## Surface energy and mean nearest-neighbour distance across films with (0001) faces, calculated values

This memo covers 8 films with (0001) faces. For each one the table gives the surface energy and mean nearest-neighbour distance, calculated with r2SCAN in GPAW.

```
crystal,crystal structure,film,surface energy (J/m²),mean nearest-neighbour distance (Å)
WMo2(0001),CdI2 type,8.2 Å,3.340,2.580
WSi2(0001),P6_222,6.6 Å,2.080,2.516
CrSi2(0001),P6_222,10.5 Å,1.978,2.399
LuAl3(0001),P6_3/mmc,9.2 Å,1.361,2.823
La(0001),hcp,6.0 Å,0.659,3.570
Li(0001),hcp,15.0 Å,0.499,3.025
Na3Bi(0001),P6_3/mmc,19.2 Å,0.276,3.157
Bi(0001),R-3m,11.6 Å,0.168,3.074
```

- Of all entries, WMo2(0001) shows the highest surface energy (3.340 J/m²), while Bi(0001) shows the lowest surface energy (0.168 J/m²).
- Sorting the table by surface energy puts most crystals in roughly the reverse order by mean nearest-neighbour distance, so a higher surface energy usually means a smaller mean nearest-neighbour distance.
- One exception is WMo2(0001): its surface energy is higher than that of CrSi2(0001) (3.340 J/m² against 1.978 J/m²), yet its mean nearest-neighbour distance is larger (2.580 Å against 2.399 Å).
- La(0001) and Bi(0001) do not follow the tendency either. With 0.659 J/m² against 0.168 J/m², La(0001) has the higher surface energy, but its mean nearest-neighbour distance is larger, at 3.570 Å compared with 3.074 Å for Bi(0001).